## Iron-doped crystals: gap between filled and empty levels and maximum atomic spin moment

For 9 iron-doped crystals, the gap between filled and empty levels and maximum atomic spin moment given below were obtained from PBE calculations carried out in CP2K. All values refer to crystal structures that had been relaxed with PBE+D3(BJ) in an earlier step.

| crystal | crystal structure | defect | gap between filled and empty levels (eV) | max. spin moment of an atom (μB) |
|---|---|---|---|---|
| WMoTeS3 | P3m1 | Fe-doped, cell of 24 atoms | 0.00 | 0.00 |
| WMoSe2S2 | P3m1 | Fe-doped, cell of 24 atoms | 0.02 | 1.95 |
| WMo3Se8 | Pmm2 | Fe-doped, cell of 24 atoms | 0.05 | 2.02 |
| WMo3S8 | Pmm2 | Fe-doped, cell of 24 atoms | 0.00 | 1.90 |
| MoS2 | P6_3/mmc | Fe-doped, +0.75% biaxial strain in the (0001) plane, cell of 24 atoms | 0.06 | 1.96 |
| WS2 | P6_3/mmc | Fe-doped, cell of 24 atoms | 0.04 | 1.90 |
| WMoS4 | P-6m2 | Fe-doped, cell of 24 atoms | 0.00 | 1.92 |
| WMoSe4 | P-6m2 | Fe-doped, −1.6% biaxial strain in the (0001) plane, cell of 24 atoms | 0.06 | 2.08 |
| WMoSeS3 | P3m1 | Fe-doped, cell of 24 atoms | 0.00 | 1.92 |

- The largest maximum atomic spin moment in the table belongs to Fe-doped WMoSe4 (2.08 μB), the smallest maximum atomic spin moment to Fe-doped WMoTeS3 (0.00 μB).
- Gap between filled and empty levels and maximum atomic spin moment are positively correlated in this set: crystals whose gap between filled and empty levels is larger mostly have a larger maximum atomic spin moment.
- This does not apply to every pair. Fe-doped WS2 has a larger gap between filled and empty levels than Fe-doped WMoS4 (0.04 eV and 0.00 eV) and nevertheless a smaller maximum atomic spin moment (1.90 μB and 1.92 μB).